# Computed density, minimum direct gap and lattice parameter a for crystals of space group P-3m1 that contain tellurium

Runs in VASP with r2SCAN+rVV10 gave the density, minimum direct gap and lattice parameter a of the 10 crystals of space group P-3m1 that contain tellurium listed in the table. The column for mean atomic mass came from the chemical formula alone, not from any calculation.

```
crystal,density (g/cm³),mean atomic mass (u),minimum direct gap (eV),a (Å)
GeSb4Te6S,6.1,113.1,0.344,4.2207
GaInTeSe,5.4,97.8,0.361,4.0324
GeBi4Te6S,7.3,142.2,0.583,4.3060
ZnCdTe2,5.8,108.2,0.601,4.4439
GaInTe2,5.5,109.9,0.677,4.1838
Sc2Ge2Te5,5.6,97.0,0.776,4.1710
Pb3Te2Se,8.2,159.3,0.888,4.5126
WMoTeSe3,8.1,107.4,1.161,3.3655
BTe,5.4,69.2,2.778,3.5750
BeTe,4.8,68.3,2.978,3.9561
```

The lattice parameter a ranged from 3.3655 Å for WMoTeSe3 up to 4.5126 Å for Pb3Te2Se. The table showed a tendency for the mean atomic mass to be higher in crystals whose lattice parameter a was larger. One case ran the other way: ZnCdTe2, with the larger lattice parameter a (4.4439 Å against 4.2207 Å for GeSb4Te6S), had a mean atomic mass of 108.2 u, lower than the 113.1 u of GeSb4Te6S.